This table holds calculated density of states near the Fermi level and maximum atomic spin moment for 14 point defects in crystals that contain oxygen. The method was PBE, run in SIESTA. Relaxation of the structures was done first, with PBEsol.

```
crystal    crystal structure                                           defect  DOS within 0.4 eV of the Fermi level (states/eV per atom)  max. spin moment of an atom (μB)
MnO                rock salt                 O interstitial, cell of 33 atoms                                                      0.558                             4.324
MnInO3              P6_3/mmc        O vacancy (4-fold site), cell of 29 atoms                                                      0.167                             3.977
Ba2MnFeO6             P4/mmm                                          16.7% F                                                      0.240                             3.277
Mg6ZnCrO8             P4/mmm                        P-doped, cell of 32 atoms                                                      0.038                             3.252
VCr2O4                spinel                      O vacancy, cell of 27 atoms                                                      0.481                             3.092
LaFeO3                  R-3c                                         12.5% Cd                                                      0.482                             2.978
MnO2                  rutile                       Sn-doped, cell of 24 atoms                                                      0.180                             2.563
Cr3WO8                  Cmmm                Li interstitial, cell of 25 atoms                                                      0.270                             2.545
VBO3                    R-3c                       Hf-doped, cell of 40 atoms                                                      0.381                             2.045
NbV2WO8                 Cmm2  W-on-V antisite (site 1 of 2), cell of 24 atoms                                                      0.387                             1.543
Al2NiO4               spinel                       Sb-doped, cell of 28 atoms                                                      0.286                             1.463
Sr2HfRuO6               I4/m                       Pb-doped, cell of 30 atoms                                                      0.287                             1.337
VO2                 P4_2/mnm                       Sb-doped, cell of 24 atoms                                                      0.436                             1.261
TiV3O8                  C2/m                       Bi-doped, cell of 36 atoms                                                      0.371                             1.043
```

In maximum atomic spin moment, the O interstitial in MnO leads the table with 4.324 μB. Bi-doped TiV3O8 comes last with 1.043 μB. The density of states near the Fermi level and the maximum atomic spin moment are not clearly related here.